This table covers 14 films with (110) faces. Their mean nearest-neighbour distance and surface energy were calculated with PET-OMAD-S+D3(BJ) using UPET 0.3.1.

\begin{tabular}{lrrrr}
\hline
crystal & crystal structure & film & mean nearest-neighbour distance (Å) & surface energy (J/m²) \\
\hline
GaAs(110) & zinc blende & 8.0 Å & 2.42 & 0.9 \\
MgCdTe2(110) & I-42d & 6.9 Å & 2.73 & 0.5 \\
AlSb(110) & zinc blende & 19.6 Å & 2.63 & 0.9 \\
NaLiCl2(110) & P4/mmm & 8.1 Å & 2.55 & 0.3 \\
BaTe(110) & rock salt & 9.8 Å & 3.34 & 0.7 \\
TiO2(110) & rutile & 6.6 Å & 1.84 & 0.8 \\
Mg3ZnO4(110) & P4/mmm & 8.5 Å & 2.09 & 1.4 \\
NaAgO(110) & I4/mmm & 13.2 Å & 2.12 & 0.6 \\
ScAlN2(110) & P4/mmm & 8.5 Å & 2.06 & 1.8 \\
MgO(110) & rock salt & 10.5 Å & 2.05 & 2.9 \\
Cd2SeS(110) & I-42d & 6.3 Å & 2.49 & 0.6 \\
ZnBeTe2(110) & I-42d & 6.2 Å & 2.42 & 0.7 \\
HfSiO4(110) & F-43m & 5.8 Å & 1.67 & 1.6 \\
AlN(110) & zinc blende & 6.2 Å & 1.82 & 2.8 \\
\hline
\end{tabular}

Crystals with a higher surface energy tend to have a smaller mean nearest-neighbour distance. Against the trend, AlSb(110) combines a higher surface energy than NaAgO(110) (0.9 J/m² versus 0.6 J/m²) with a larger mean nearest-neighbour distance (2.63 Å versus 2.12 Å). Between HfSiO4(110), at 1.67 Å, and BaTe(110), at 3.34 Å, lie all other mean nearest-neighbour distances of the table.